For this table I ran UPET with PET-OMat-S on 12 crystals that contain indium and took their maximum zone-centre phonon frequency without LO shift, density and elastic constant C12 from the output.

| crystal | structure | max. phonon at Γ, no LO shift (cm⁻¹) | density (g/cm³) | C12 (GPa) |
|---|---|---|---|---|
| ZrHfIn6 | I4mm | 162.86 | 8.68 | 46.3 |
| In2Pd3 | R-3m | 180.70 | 10.19 | 96.6 |
| InBPN | R3m | 947.28 | 5.02 | 59.9 |
| Al4In3As4P3 | R3m | 429.68 | 4.05 | 40.2 |
| InCo2Ge | Heusler | 203.15 | 9.08 | 103.8 |
| In6SbAs5 | P3m1 | 207.22 | 5.33 | 30.8 |
| Zr4In2CN | P-3m1 | 570.99 | 7.12 | 76.4 |
| BaSrIn4Sb4 | P-3m1 | 171.61 | 5.40 | 23.8 |
| InNiCuAg | F-43m | 178.89 | 9.33 | 115.4 |
| InAu2PdSn | P3m1 | 151.32 | 11.26 | 103.9 |
| In2Pb | cubic Laves | 165.67 | 8.18 | 29.4 |
| InAuTe2 | R3m | 165.45 | 6.75 | 42.7 |

As far as I can see, elastic constant C12 and density tend to rise together here. Compare InBPN with In2Pb. The elastic constant C12 of InBPN is 59.9 GPa, that of In2Pb 29.4 GPa, but the density of InBPN, 5.02 g/cm³, is lower than that of In2Pb, 8.18 g/cm³. I get the highest elastic constant C12 for InNiCuAg (115.4 GPa) and the lowest elastic constant C12 for BaSrIn4Sb4 (23.8 GPa). Calculations of this kind do not tell us whether all of these crystals can actually be made, and some of them exist only on paper.